Band gap and effective electron mass for a set of crystals of three elements

Listed here are 15 crystals of three elements with their band gap and effective electron mass, calculated with PBE in FLEUR. Structural relaxation had been done with r2SCAN before these calculations. The mean atomic mass is not a calculated result. It follows from the formula.

<table>
<tr><th>crystal</th><th>structure</th><th>band gap (eV)</th><th>mean atomic mass (u)</th><th>electron mass (mₑ)</th></tr>
<tr><td>LiCuCl2</td><td>R-3m</td><td>1.891</td><td>35.35</td><td>0.38</td></tr>
<tr><td>NaBiO2</td><td>I4_1/amd</td><td>0.959</td><td>65.99</td><td>0.26</td></tr>
<tr><td>LiAuCl2</td><td>R-3m</td><td>0.838</td><td>68.70</td><td>0.35</td></tr>
<tr><td>InTlS2</td><td>R-3m</td><td>0.665</td><td>95.83</td><td>0.25</td></tr>
<tr><td>KAgBr2</td><td>P-3m1</td><td>2.262</td><td>76.69</td><td>0.30</td></tr>
<tr><td>ScInN2</td><td>P4/mmm</td><td>0.518</td><td>46.95</td><td>0.11</td></tr>
<tr><td>LiAsSe2</td><td>C2/m</td><td>0.446</td><td>59.95</td><td>1.00</td></tr>
<tr><td>K3NaH4</td><td>Pmmm</td><td>2.854</td><td>18.04</td><td>0.51</td></tr>
<tr><td>Ca2ZnAs2</td><td>I4/mmm</td><td>0.334</td><td>59.08</td><td>0.69</td></tr>
<tr><td>InCuO2</td><td>R-3m</td><td>0.383</td><td>52.59</td><td>0.49</td></tr>
<tr><td>ZnGeO2</td><td>Cmmm</td><td>0.550</td><td>42.50</td><td>0.33</td></tr>
<tr><td>CaSnO3</td><td>cubic perovskite</td><td>1.847</td><td>41.36</td><td>0.23</td></tr>
<tr><td>B2PN</td><td>P-4m2</td><td>0.506</td><td>16.65</td><td>0.30</td></tr>
<tr><td>ScInO3</td><td>R32</td><td>2.940</td><td>41.55</td><td>0.36</td></tr>
<tr><td>PbClF</td><td>P4/nmm</td><td>3.457</td><td>87.22</td><td>0.44</td></tr>
</table>

The effective electron mass is largest for LiAsSe2 and smallest for ScInN2. The band gap and the effective electron mass show no clear relation in this table. Averaged over the 3 crystals that contain lithium, the effective electron mass is 0.58 mₑ. The other crystals average 0.36 mₑ. The band gaps here come from PBE, which usually gives values smaller than measured ones.